The surface energy and mean nearest-neighbour distance shown here for 12 films with (110) faces that contain nitrogen are calculated values. MACE 0.3.16 was used, with MACE-MPA-0 as the method.

\begin{tabular}{lrrrr}
\hline
crystal & crystal structure & film & surface energy (J/m²) & mean nearest-neighbour distance (Å) \\
\hline
YScN2(110) & P4/mmm & 14.2 Å & 0.994 & 2.2540 \\
HfTi2CN2(110) & I4/mmm & 4.4 Å & 1.707 & 2.0994 \\
HfTi2N3(110) & I4/mmm & 4.3 Å & 1.404 & 2.0936 \\
InN(110) & zinc blende & 3.6 Å & 0.990 & 2.0870 \\
ZrTi2N3(110) & I4/mmm & 8.7 Å & 1.262 & 2.0816 \\
ZrTi3N4(110) & P4/mmm & 8.6 Å & 1.222 & 2.0768 \\
ZrTi3VN5(110) & I4mm & 4.3 Å & 1.329 & 2.0751 \\
HfTiCrN3(110) & I4mm & 8.6 Å & 1.153 & 2.0563 \\
Sc2AlGaN4(110) & P4/mmm & 8.7 Å & 0.868 & 2.0408 \\
TiCrN2(110) & P4/mmm & 8.3 Å & 1.049 & 2.0099 \\
V2CN(110) & P4/mmm & 4.1 Å & 1.295 & 1.9849 \\
GaN(110) & zinc blende & 4.8 Å & 1.576 & 1.8825 \\
\hline
\end{tabular}

For YScN2(110), a mean nearest-neighbour distance of 2.2540 Å is calculated, which is the largest in the table. The smallest mean nearest-neighbour distance is that of GaN(110), 1.8825 Å. In this table, mean nearest-neighbour distance and surface energy do not appear to be related in any clear way. Although the mean nearest-neighbour distance is nearly the same for HfTi2CN2(110) (2.0994 Å) and InN(110) (2.0870 Å), their surface energy is not: 1.707 J/m² for HfTi2CN2(110), 0.990 J/m² for InN(110).